### Minimum direct gap, mean nearest-neighbour distance, effective electron mass and formation energy for a set of crystals that contain aluminium

This table lists the minimum direct gap, mean nearest-neighbour distance, effective electron mass and formation energy of 11 crystals that contain aluminium. All values were calculated with LDA in CP2K.

```
crystal       structure  minimum direct gap (eV)  mean nearest-neighbour distance (Å)  electron mass (mₑ)  formation energy (eV/atom)
AlInB2N4          P-4m2                     1.96                               1.7207               0.482                       −0.83
ScAl2GaO6         P-3m1                     3.55                               1.8843               0.464                       −3.17
AlInO3              R3m                     0.73                               1.9751               0.176                       −2.14
Al4TeSeS2            Pm                     1.63                               2.3472               0.497                       −0.67
Al2Ga4As3P3       P-4m2                     1.27                               2.3749               0.324                       −0.43
ZnAlGaSe4           I-4                     1.84                               2.3983               0.152                       −0.73
AlInS3              R32                     1.67                               2.4311               0.133                       −0.95
GaAl3As4          P-43m                     1.26                               2.4366               0.140                       −0.45
Al3Sb2As           P3m1                     0.55                               2.5389               0.112                       −0.26
MgAlGa3CdSe8        R3m                     0.55                               2.5571               0.069                       −0.63
Al5Sb4As            R3m                     0.54                               2.5775               0.126                       −0.24
```

The minimum direct gap ranges from 0.54 eV for Al5Sb4As to 3.55 eV for ScAl2GaO6. Across the table, a larger minimum direct gap tends to go with a smaller mean nearest-neighbour distance. AlInS3 and AlInO3 go against this tendency. AlInS3 has the larger minimum direct gap of the two (1.67 eV against 0.73 eV), yet its mean nearest-neighbour distance (2.4311 Å) is larger than that of AlInO3 (1.9751 Å).

Calculations of this kind do not tell us whether all of these crystals can actually be made. Some of them exist only on paper.